**Table of lattice parameter a and Young's modulus, crystals of the WC type**

Scope: 7 crystals of the WC type. Quantities: lattice parameter a and Young's modulus. All were calculated with CHGNet 0.3.0 in the chgnet package.

| crystal | a (Å) | Young's modulus (GPa) |
|---|---|---|
| CdAg | 3.084 | 20 |
| CdPd | 3.059 | 44 |
| WP | 3.208 | 95 |
| NbN | 2.979 | 170 |
| WC | 2.926 | 174 |
| WN | 2.863 | 202 |
| TaN | 2.937 | 218 |

The lattice parameter a of WP is the largest in the set (3.208 Å). The lattice parameter a of WN is the smallest (2.863 Å). In most cases, a larger lattice parameter a goes with a lower Young's modulus. The trend fails for WP and CdAg. Of the two, WP has the larger lattice parameter a, at 3.208 Å against 3.084 Å. Yet its Young's modulus of 95 GPa is higher than the 20 GPa of CdAg. For crystals that contain nitrogen (3 of them), the average lattice parameter a is 2.926 Å. For the others it is 3.069 Å.